Calculated values of defect formation energy and outward shift of the neighbours for 13 point defects in crystals that contain tin follow. Method: r2SCAN+rVV10, program: unnamed code.

| crystal | crystal structure | defect | defect formation energy (eV) | mean outward shift of neighbours (Å) |
|---|---|---|---|---|
| HfSn2SeS5 | P3m1 | Hf-on-Sn antisite (next to 6 S), cell of 36 atoms | -3.3 | -0.01 |
| LiMg14Sn | Amm2 | Li-on-Mg antisite (site 7 of 7), cell of 32 atoms | -0.2 | -0.02 |
| SiGe2Sn | P-4m2 | Ge-on-Sn antisite, cell of 32 atoms | -0.1 | -0.13 |
| Si3Ge5Sn2 | Imm2 | Ge-on-Si antisite (site 1 of 2), cell of 30 atoms | 0.0 | 0.04 |
| CuAu5Sn6 | P-3m1 | Au vacancy (site 3 of 3), cell of 35 atoms | 0.5 | -0.12 |
| TaSn2 | I4/mcm | Sn-on-Ta antisite, cell of 24 atoms | 0.7 | 0.12 |
| Ge2SnSb6Te9S3 | Cm | Te-on-Sb antisite (site 2 of 4), cell of 42 atoms | 1.1 | 0.06 |
| CdSn5S6 | Pm | S-on-Sn antisite (site 3 of 5), cell of 24 atoms | 1.7 | 0.25 |
| SnPb5Te4S2 | Pm | Pb-on-Te antisite (site 3 of 4), cell of 24 atoms | 2.5 | -0.01 |
| MoSnSe2S2 | P3m1 | S-on-Mo antisite (site 1 of 2), cell of 36 atoms | 4.6 | 0.20 |
| GeSn5C4 | R3m | Sn vacancy (site 5 of 5), cell of 29 atoms | 5.2 | 0.27 |
| PtSn2Se3S3 | Cm | Pt vacancy, cell of 35 atoms | 5.3 | 0.11 |
| ZrHf2Si4SnO16 | Immm | O vacancy (site 2 of 5), cell of 23 atoms | 6.4 | 0.15 |

The outward shift of the neighbours ranges from -0.13 Å for the Ge-on-Sn antisite in SiGe2Sn to 0.27 Å for the Sn vacancy in GeSn5C4. A larger outward shift of the neighbours tends to go with a higher defect formation energy in this set. Compare the S-on-Sn antisite in CdSn5S6 with the Pt vacancy in PtSn2Se3S3: outward shift of the neighbours 0.25 Å and 0.11 Å, defect formation energy 1.7 eV and 5.3 eV. Here the larger outward shift of the neighbours comes with the lower defect formation energy. Defect energies are for neutral defects, with atoms exchanged with the pure elements.